This table collects calculated values for 10 films with (100) faces. The properties shown are band gap, ionisation energy and electron affinity, and every value comes from PBE calculations in VASP.

```
crystal          crystal structure                   film  band gap (eV)  ionisation energy (eV)  electron affinity (eV)
BaSrZrHfO6(100)                I-4                  8.8 Å            3.5                     5.7                    2.20
SnPbSe2(100)                P4/nmm                  8.7 Å            0.8                     4.5                    3.62
SiO2(100)                   rutile                  4.2 Å            4.6                     8.9                    4.28
Al2GaAs3(100)                I-4m2                  6.0 Å            0.3                     5.2                    4.90
Ga3As2N(100)                  Imm2                  5.7 Å            0.7                     5.1                    4.40
ZrTiO4(100)                      –  8 Å, O at the surface            2.9                     6.8                    3.89
GaPO4(100)                     I-4                  7.5 Å            3.0                     8.5                    5.43
Si5Ge(100)                    Imm2        5.8 Å, H-capped            1.5                     4.8                    3.37
Al4GaAs5(100)                 Imm2                  4.1 Å            1.9                     5.5                    3.65
Nb2O5(100)                    C2/m                  6.5 Å            2.0                     5.8                    3.88
```

The band gap spans a range from 0.3 eV for Al2GaAs3(100) up to 4.6 eV for SiO2(100). These are the smallest and largest values in the table. In this table, a higher ionisation energy mostly comes with a larger band gap. We should read this as a tendency, since not every pair of crystals follows it. We can see an exception when we compare Al2GaAs3(100) with SnPbSe2(100). Al2GaAs3(100) has the higher ionisation energy (5.2 eV against 4.5 eV), and yet its band gap of 0.3 eV is smaller than the 0.8 eV of SnPbSe2(100). If we pick out the 5 crystals that contain oxygen, their mean band gap comes to 3.2 eV. The others have a mean band gap of 1.0 eV.